### Calculated maximum zone-centre phonon frequency without LO shift, minimum optical phonon frequency and mean nearest-neighbour distance for crystals of space group P-6m2

For 13 crystals of space group P-6m2, PBEsol calculations in VASP yield the maximum zone-centre phonon frequency without LO shift, minimum optical phonon frequency and mean nearest-neighbour distance shown in the table.

| crystal | max. phonon at Γ, no LO shift (cm⁻¹) | min. optical phonon at Γ (cm⁻¹) | mean nearest-neighbour distance (Å) |
|---|---|---|---|
| Ta2W3CN4 | 711.18 | 71 | 2.181 |
| BaScSiH | 755.06 | 132 | 2.501 |
| LiMg7 | 288.02 | 102 | 3.113 |
| YHSe | 1109.78 | 191 | 2.433 |
| BaSrO2 | 448.66 | 98 | 2.613 |
| AgAu2Sn | 166.39 | 78 | 2.752 |
| WMo2N3 | 635.08 | 90 | 2.156 |
| InBN2 | 812.20 | -691 | 1.943 |
| Ga2CuAgO4 | 725.02 | 47 | 1.949 |
| SrCaPt2O6 | 638.62 | -138 | 2.147 |
| Ag2AuBi | 155.35 | 31 | 2.874 |
| ScAl2Sb3 | 285.65 | 60 | 2.845 |
| Ta2VN3 | 644.16 | 134 | 2.151 |

The mean nearest-neighbour distance ranges from 1.943 Å for InBN2 up to 3.113 Å for LiMg7. In general, where the mean nearest-neighbour distance is larger, the maximum zone-centre phonon frequency without LO shift is lower. One exception is BaScSiH compared with SrCaPt2O6. Its mean nearest-neighbour distance is larger (2.501 Å against 2.147 Å), while its maximum zone-centre phonon frequency without LO shift is higher (755.06 cm⁻¹ against 638.62 cm⁻¹). Negative numbers in the frequency column mark imaginary phonon modes, and an imaginary mode indicates that this form of the structure is not stable.